Table of crystals that contain tungsten with densities of states near the Fermi level

What follows is a table of 8 crystals that contain tungsten. The densities of states near the Fermi level in it were calculated at the rev-vdW-DF2 level with CP2K. The crystal structures were relaxed beforehand with r2SCAN, not with the method used for these values. Only the mean atomic mass is not a result of the calculations, since it is just the formula weight divided by the number of atoms.

| crystal | DOS within 0.2 eV of the Fermi level (states/eV per atom) | mean atomic mass (u) |
|---|---|---|
| WMo2C3 (Cm) | 0.19 | 68.63 |
| ZrW2C3 (Immm) | 0.43 | 82.49 |
| Ti2W2SiGe (P4mm) | 0.68 | 94.02 |
| Ta2NbW5 (I4/mmm) | 0.44 | 171.75 |
| TaW6Mo (R-3m) | 0.40 | 172.49 |
| Ta5W4Mo (P4/mmm) | 0.70 | 173.61 |
| Ta5RuW4 (P4/mmm) | 0.51 | 174.12 |
| TaW (P2/m) | 0.75 | 182.39 |

On the whole, density of states near the Fermi level and mean atomic mass rise together here. Where the density of states near the Fermi level is higher, the mean atomic mass is usually higher as well. For Ti2W2SiGe and TaW6Mo, the density of states near the Fermi level is 0.68 states/eV per atom and 0.40 states/eV per atom, and the mean atomic mass is 94.02 u and 172.49 u. Here the crystal with the higher density of states near the Fermi level has the lower mean atomic mass, against the tendency.